# Table of electron affinity and minimum direct gap for single layers

For 6 single layers I calculated the electron affinity and minimum direct gap with LDA in GPAW 26.7.0. The results are in the table that follows. Structural relaxation was done separately, with r2SCAN+rVV10, before the calculations reported here.

```
crystal,electron affinity (eV),minimum direct gap (eV)
CoSbS3,5.084,0.3
Ge2Sb2Se5,4.951,0.7
TlF,2.672,3.4
SnBiSbTe4,4.562,0.8
PbBr2,4.603,3.0
TlI,2.843,2.6
```

I see a tendency for the minimum direct gap to run against the electron affinity: where the electron affinity is larger, the minimum direct gap is mostly smaller. One exception is PbBr2: its electron affinity is larger than that of SnBiSbTe4 (4.603 eV against 4.562 eV), yet its minimum direct gap is larger (3.0 eV against 0.8 eV). SnBiSbTe4 and PbBr2 have nearly the same electron affinity (4.562 eV and 4.603 eV) but clearly different minimum direct gaps (0.8 eV and 3.0 eV). I find the largest minimum direct gap for TlF, 3.4 eV, and the smallest minimum direct gap for CoSbS3, 0.3 eV.